Computed density and volume per atom for a set of crystals that contain titanium

For 14 crystals that contain titanium, the density and volume per atom listed here were calculated with PBEsol+D3, using GPAW. Mean atomic masses are taken from the formula rather than from the calculations.

```
crystal	structure	density (g/cm³)	volume per atom (Å³)	mean atomic mass (u)
TiC	rock salt	5.1	9.8	30
TiO	WC type	5.7	9.3	32
TiAl3	Cu3Au type	3.6	15.0	32
Ti2O	CdI2 type	5.3	11.7	37
Ti3Al	Fm-3m	4.5	15.6	43
BaTiO3	P4mm	6.1	12.6	47
BaTiO3	Amm2	6.1	12.6	47
TiSe	NiAs type	6.5	16.2	63
Ti3Sn	Cu3Au type	6.5	16.8	66
TiAg	P4/nmm	8.1	16.0	78
Ti3Pt	Pm-3n	9.5	14.8	85
TiTe2	CdI2 type	6.9	24.4	101
TiW	Cmmm	12.7	15.2	116
TiAu	WC type	12.8	15.9	122
```

With 24.4 Å³, TiTe2 has the largest volume per atom in the table, and TiO has the smallest, at 9.3 Å³. In general, a larger volume per atom goes together with a higher mean atomic mass, though not in every case. One exception is TiSe: its volume per atom is larger than that of TiW (16.2 Å³ against 15.2 Å³), yet its mean atomic mass, 63 u, is lower than that of TiW, 116 u. For TiSe and TiAu, the volume per atom is close (16.2 Å³ and 15.9 Å³), whereas the mean atomic mass is not (63 u and 122 u).